The table reports elastic constant C13, mean nearest-neighbour distance and band gap for 11 crystals that contain scandium. These values were not measured but calculated, with LDA in SIESTA 5.4.2.

| crystal | C13 (GPa) | mean nearest-neighbour distance (Å) | band gap (eV) |
|---|---|---|---|
| ScAlAs2 (P4/mmm) | 40 | 2.645 | 0.000 |
| Sc2Te2Se (R3m) | 18 | 2.747 | 0.347 |
| ScTaPb2O6 (P4/mmm) | 103 | 2.122 | 1.814 |
| ScGaN2 (P4/mmm) | 135 | 2.167 | 0.000 |
| Sc2AlN3 (P-3m1) | 105 | 2.138 | 0.208 |
| ScBN2 (P4/mmm) | 145 | 2.071 | 0.000 |
| YSc2InN4 (P4/mmm) | 118 | 2.258 | 0.376 |
| ScInN2 (P3m1) | 112 | 2.095 | 1.667 |
| ScNbSiGeO8 (I-4m2) | 152 | 1.746 | 3.105 |
| Sc2GaN3 (P-3m1) | 109 | 2.171 | 0.666 |
| YScN2 (P4/mmm) | 92 | 2.322 | 0.000 |

- The elastic constant C13 is highest for ScNbSiGeO8 (152 GPa) and lowest for Sc2Te2Se (18 GPa).
- An inverse relation between mean nearest-neighbour distance and elastic constant C13 is seen: the crystals with a larger mean nearest-neighbour distance mostly show a lower elastic constant C13.
- One deviation is seen for YSc2InN4 compared with ScTaPb2O6: the mean nearest-neighbour distance is larger for YSc2InN4 (2.258 Å) than for ScTaPb2O6 (2.122 Å), whereas the elastic constant C13 of YSc2InN4 (118 GPa) is higher than that of ScTaPb2O6 (103 GPa).
- The tendency is also broken by ScGaN2 and ScInN2. The mean nearest-neighbour distance of ScGaN2 (2.167 Å) is larger than that of ScInN2 (2.095 Å), but the elastic constant C13 of ScGaN2 (135 GPa) is higher than the 112 GPa reported for ScInN2.
- For the remaining crystals the mean elastic constant C13 is 78 GPa, whereas for the 7 crystals that contain nitrogen it is 117 GPa.